The density, Debye temperature and minimum optical phonon frequency of 13 crystals of space group Imm2 are shown below. They were computed with UPET at the PET-MAD-S 1.6 level.

```
crystal,density (g/cm³),elastic Debye temperature (K),min. optical phonon at Γ (cm⁻¹)
GaIn4Sb5,5.60,205.54,39
BaSrBi,5.72,165.88,40
In5As4P,5.39,236.11,44
GaIn2Sb3,5.60,211.71,48
Al6InAs6P,3.86,366.49,49
Al2Ga3Sb3P2,4.53,315.28,57
Cu2GeSe2S,5.26,277.06,60
Al6BAs6P,3.65,427.41,60
TaNbTeC,10.37,380.67,78
Al2CuAg,6.24,346.86,93
AlGaBP3,3.22,588.91,122
HfTiW2Mo2,12.43,320.91,130
TiSi4C5,3.37,926.04,188
```

Most crystals with a higher Debye temperature also show a higher minimum optical phonon frequency. Al6BAs6P and HfTiW2Mo2 are an exception. Al6BAs6P has the higher Debye temperature (427.41 K against 320.91 K). Yet its minimum optical phonon frequency is lower, at 60 cm⁻¹ against 130 cm⁻¹. Al6InAs6P is another exception. Its Debye temperature of 366.49 K is higher than that of Cu2GeSe2S (277.06 K), yet its minimum optical phonon frequency of 49 cm⁻¹ is lower than the 60 cm⁻¹ of Cu2GeSe2S. The calculations say nothing about whether every crystal here can be made. Some have so far been described only on paper.